**Table of change in volume per atom, substitution energy and maximum gap near the Fermi level: point defects in crystals that contain sulfur**

This memo covers 9 point defects in crystals that contain sulfur. Their change in volume per atom, substitution energy and maximum gap near the Fermi level were calculated with VASP using r2SCAN, and the results are tabulated below.

| crystal | crystal structure | defect | change in volume (%) | substitution energy (eV) | max. gap near the Fermi level (eV) |
|---|---|---|---|---|---|
| Cu2ZnSnS4 | I-42m | Al-doped, cell of 32 atoms | -1.80 | -1.89 | 0.6 |
| Cd3TeS2 | Cmc2_1 | Sb-doped, cell of 36 atoms | 0.06 | 2.01 | 0.7 |
| Cd3HgSeS3 | R3m | Al-doped, cell of 32 atoms | -0.69 | -1.42 | 0.8 |
| CuIrGeS4 | Imma | Si-doped, cell of 28 atoms | -1.11 | -0.83 | 0.9 |
| SnS2 | I-42d | Al-doped, cell of 30 atoms | -3.33 | -0.56 | 2.3 |
| Mg2Zn2Se3S | P3m1 | N-doped, cell of 32 atoms | -3.10 | 3.57 | 2.5 |
| ZnS | wurtzite | N-doped, cell of 36 atoms | -2.85 | 3.45 | 2.6 |
| SiS2 | I-42d | Cu-doped, cell of 24 atoms | -0.23 | 4.16 | 2.9 |
| BaNa2S2 | P-3m1 | Se-doped, cell of 30 atoms | 0.88 | 0.10 | 3.5 |

A larger maximum gap near the Fermi level tends to go with a higher substitution energy, although not in every case. Se-doped BaNa2S2 and N-doped Mg2Zn2Se3S are an exception: the maximum gap near the Fermi level of Se-doped BaNa2S2 is larger (3.5 eV against 2.5 eV), but its substitution energy of 0.10 eV is lower than that of N-doped Mg2Zn2Se3S (3.57 eV). Of the crystals listed, Se-doped BaNa2S2 has the largest maximum gap near the Fermi level (3.5 eV) and Al-doped Cu2ZnSnS4 the smallest (0.6 eV). Only neutral defects are considered. Their energies assume exchange of atoms with the pure elements.